The densities of states near the Fermi level of 9 crystals of space group Pmc2_1 are given below. These values come from calculations with r2SCAN in VASP 6.6.1. The geometries used here come from an earlier relaxation with PBEsol. One column is not a calculated result. The mean atomic mass follows from the formula of each crystal.

| crystal | DOS within 0.2 eV of the Fermi level (states/eV per atom) | mean atomic mass (u) |
|---|---|---|
| NiPdSi2 | 0.26 | 55.32 |
| PdPtSiGe | 0.25 | 100.55 |
| Pt2SiGe | 0.22 | 122.72 |
| Pd2SiGe | 0.26 | 78.39 |
| PdPtGe2 | 0.23 | 111.69 |
| CoCuSi2 | 0.28 | 44.66 |
| NiPdGe2 | 0.24 | 77.59 |
| ZrPtSi2 | 0.46 | 85.62 |
| ZrPdSi2 | 0.47 | 63.45 |

Compare any two crystals in the table. In most cases, the one with the higher mean atomic mass has the lower density of states near the Fermi level. ZrPtSi2 and NiPdSi2 run against this tendency. Although ZrPtSi2 has the higher mean atomic mass (85.62 u, compared with 55.32 u for NiPdSi2), its density of states near the Fermi level of 0.46 states/eV per atom is higher than the 0.26 states/eV per atom of NiPdSi2. The mean density of states near the Fermi level depends on the group. It is 0.24 states/eV per atom for the 5 crystals that contain germanium. It is 0.37 states/eV per atom for those that do not. For ZrPdSi2 the density of states near the Fermi level is 0.47 states/eV per atom, the highest value in the table. For Pt2SiGe it is 0.22 states/eV per atom, the lowest value.